## Change in volume per atom, distance to the site's neighbours and substitution energy across tantalum-doped crystals, as calculated

Each of the 10 tantalum-doped crystals in this table has its change in volume per atom, distance to the site's neighbours and substitution energy from a PBE calculation run in Quantum ESPRESSO 7.5.

| crystal | crystal structure | defect | change in volume (%) | mean distance to neighbours (Å) | substitution energy (eV) |
|---|---|---|---|---|---|
| Ba3SrNb2O9 | P-3m1 | Ta-doped, cell of 30 atoms | -0.2 | 1.918 | -0.61 |
| WMoO6 | P4/nmm | Ta-doped, cell of 32 atoms | 0.6 | 1.938 | -1.40 |
| WO3 | P4/nmm | Ta-doped, cell of 32 atoms | 0.7 | 1.947 | -0.62 |
| GeSn3O8 | Immm | Ta-doped, cell of 24 atoms | 1.1 | 2.014 | -3.45 |
| NbBiO4 | P2/c | Ta-doped, cell of 24 atoms | 0.4 | 2.024 | -0.57 |
| TiSiC2 | P3m1 | Ta-doped, cell of 36 atoms | 0.6 | 2.052 | 0.77 |
| TiC | rock salt | Ta-doped, cell of 32 atoms | 0.7 | 2.186 | -0.05 |
| V | bcc | Ta-doped, cell of 32 atoms | 1.2 | 2.670 | 0.23 |
| Nb | bcc | Ta-doped, cell of 32 atoms | 0.0 | 2.874 | -0.01 |
| NbCr2 | cubic Laves | Ta-doped, cell of 24 atoms | -0.1 | 2.906 | -0.25 |

As a rule, though not without exceptions, the distance to the site's neighbours is larger where the substitution energy is higher. One pair that goes against it is Ta-doped TiSiC2 and Ta-doped NbCr2. Although Ta-doped TiSiC2 has the higher substitution energy, 0.77 eV compared with -0.25 eV, its distance to the site's neighbours of 2.052 Å is smaller than the 2.906 Å of Ta-doped NbCr2.

Each defect is neutral, and any atom added or removed is taken from or given to the pure element.